## Computed net spin moments per atom for a set of crystals that contain palladium

The table below lists the net spin moments per atom of 9 crystals that contain palladium, as calculated with PBE in SIESTA. The geometries were taken from an earlier relaxation with PBEsol. The mean atomic mass in the table is not a calculated result but follows from the chemical formula.

```json
[
  {"crystal": "CoNi2PdPt", "structure": "Pc", "mean atomic mass (u)": 95.56, "net moment per atom (μB)": 0.741},
  {"crystal": "CoCuAgPd", "structure": "P3m1", "mean atomic mass (u)": 84.19, "net moment per atom (μB)": 0.507},
  {"crystal": "CoPd", "structure": "WC type", "mean atomic mass (u)": 82.68, "net moment per atom (μB)": 1.113},
  {"crystal": "NiPd", "structure": "Fd-3m", "mean atomic mass (u)": 82.56, "net moment per atom (μB)": 0.530},
  {"crystal": "CoNiPd", "structure": "I4mm", "mean atomic mass (u)": 74.68, "net moment per atom (μB)": 0.933},
  {"crystal": "Co5Pd", "structure": "P-3m1", "mean atomic mass (u)": 66.85, "net moment per atom (μB)": 1.409},
  {"crystal": "Fe3CoNiPd", "structure": "Amm2", "mean atomic mass (u)": 65.26, "net moment per atom (μB)": 1.757},
  {"crystal": "Fe5Pd", "structure": "P-3m1", "mean atomic mass (u)": 64.27, "net moment per atom (μB)": 2.275},
  {"crystal": "MnFeNi5Pd", "structure": "P4/mmm", "mean atomic mass (u)": 63.83, "net moment per atom (μB)": 1.238}
]
```

The mean atomic masses roughly run against the net spin moments per atom, with the lower mean atomic masses found mostly among the crystals of larger net spin moment per atom. A counterexample is Fe3CoNiPd, whose net spin moment per atom (1.757 μB) is larger than that of MnFeNi5Pd (1.238 μB) but whose mean atomic mass (65.26 u) is higher than the value for MnFeNi5Pd (63.83 u). The 3 crystals that contain iron have a mean net spin moment per atom of 1.757 μB, against 0.872 μB for the rest.